**Density and volume per atom of crystals of space group R-3m**

We consider 12 crystals of space group R-3m. Their density and volume per atom were calculated at the PET-OMat-S level with UPET 0.3.1 and are listed in the table. Unlike the other columns, the mean atomic mass is fixed by the formula and was not calculated.

```
crystal   density (g/cm³)  mean atomic mass (u)  volume per atom (Å³)
Ta2Nb3C5            10.25                 70.07                  11.4
TiTaC2               9.77                 63.21                  10.7
Co4Rh                9.60                 67.73                  11.7
Fe3Sn2               8.27                 80.99                  16.3
Nb3V2CN4             7.29                 44.86                  10.2
Ge3Sn2               5.24                 91.06                  28.8
CdCN2                4.61                 38.11                  13.7
Al4NiRu              4.61                 44.62                  16.1
Ga2PCl               4.16                 51.47                  20.5
LiMnO2               4.11                 23.47                   9.5
SiC5N8               3.42                 14.30                   6.9
B                    2.48                 10.81                   7.2
```

Among these crystals, Ge3Sn2 has the largest volume per atom, 28.8 Å³, and SiC5N8 the smallest, 6.9 Å³. Crystals with a larger volume per atom tend to have a higher mean atomic mass as well, although the trend is not strict. Compared with TiTaC2, CdCN2 has a larger volume per atom (13.7 Å³ versus 10.7 Å³) but a mean atomic mass that is lower (38.11 u versus 63.21 u), contrary to the general tendency.